Computed volume per atom and density for crystals of space group P4mm

Calculations with PET-OMAD-S+D3(BJ) in UPET supply the volume per atom and density of 14 crystals of space group P4mm, which the following table sets side by side. The mean atomic mass does not come from the calculations. It follows directly from the chemical formula.

| crystal | mean atomic mass (u) | volume per atom (Å³) | density (g/cm³) |
|---|---|---|---|
| Sc2AlInN4 | 35.97 | 10.663 | 5.6 |
| Sc2GaInN4 | 41.31 | 10.901 | 6.3 |
| MgGeO3 | 28.99 | 11.083 | 4.3 |
| CaTi2PbO6 | 43.90 | 11.635 | 6.3 |
| YSc2InN4 | 43.71 | 12.062 | 6.0 |
| KNbO3 | 36.00 | 12.552 | 4.8 |
| ZrTiPb2O6 | 64.95 | 13.053 | 8.3 |
| MgSnO3 | 38.20 | 13.411 | 4.7 |
| PbZrO3 | 69.28 | 14.079 | 8.2 |
| SrHfS3 | 72.46 | 23.372 | 5.1 |
| BaHfS3 | 82.40 | 23.511 | 5.8 |
| MgHfS3 | 59.80 | 23.828 | 4.2 |
| SrHfSb2Te2 | 127.47 | 26.151 | 8.1 |
| Cs2Sn2Br3Cl3 | 84.93 | 34.416 | 4.1 |

Crystals with a larger volume per atom mostly have a higher mean atomic mass as well. Compare MgSnO3 with CaTi2PbO6. The volume per atom is larger for MgSnO3, 13.411 Å³ against 11.635 Å³, and still the mean atomic mass of MgSnO3 is lower: 38.20 u against 43.90 u. The mean volume per atom reaches 24.215 Å³ in the 4 crystals that contain hafnium and 14.386 Å³ in the remaining crystals.